### Outward shift of the neighbours, maximum shift of a host atom and defect formation energy of point defects in crystals that contain aluminium

This table covers 9 point defects in crystals that contain aluminium. Their outward shift of the neighbours, maximum shift of a host atom and defect formation energy were calculated with PET-OMat-S using UPET.

\begin{tabular}{lrrrrr}
\hline
crystal & crystal structure & defect & mean outward shift of neighbours (Å) & max. shift of a host atom (Å) & defect formation energy (eV) \\
\hline
Al4AsP3 & R3m & P vacancy (site 2 of 6), cell of 47 atoms & -0.1 & 0.194 & 3.938 \\
Al6P5N & P31m & P vacancy (site 2 of 2), cell of 35 atoms & -0.1 & 0.505 & 3.728 \\
Al6SbAs5 & P3m1 & Al vacancy (site 4 of 6), cell of 35 atoms & -0.2 & 0.492 & 3.176 \\
Al3SbAs2 & Imm2 & Sb-on-Al antisite (next to 3 As and 1 Sb), cell of 30 atoms & 0.3 & 0.336 & 1.984 \\
NbAlCo2 & Heusler & Nb-on-Co antisite, cell of 32 atoms & 0.1 & 0.069 & 1.913 \\
TiAl & WC type & Ti vacancy, cell of 35 atoms & 0.0 & 0.074 & 1.645 \\
AlGa3In4N8 & Cm & N vacancy (site 2 of 8), cell of 31 atoms & -0.1 & 0.176 & 0.737 \\
Al2Co & CdI2 type & Co-on-Al antisite, cell of 27 atoms & -0.1 & 0.124 & -0.183 \\
Al5CuWMo & Cmmm & Mo-on-W antisite, +1.5\% biaxial strain in the (110) plane, cell of 32 atoms & 0.0 & 0.013 & -0.473 \\
\hline
\end{tabular}

The P vacancy in Al6P5N shows the largest maximum shift of a host atom in the table (0.505 Å), while the Mo-on-W antisite in Al5CuWMo shows the smallest (0.013 Å). The defect formation energy and the maximum shift of a host atom mostly rise together in this table. The P vacancy in Al4AsP3 runs against this tendency: its defect formation energy of 3.938 eV is higher than that of the Al vacancy in Al6SbAs5 (3.176 eV), yet its maximum shift of a host atom, 0.194 Å, is smaller than the 0.492 Å of the Al vacancy in Al6SbAs5. A further exception is the Nb-on-Co antisite in NbAlCo2: its defect formation energy of 1.913 eV is higher than the 0.737 eV of the N vacancy in AlGa3In4N8, yet its maximum shift of a host atom of 0.069 Å is smaller than that of the N vacancy in AlGa3In4N8 (0.176 Å).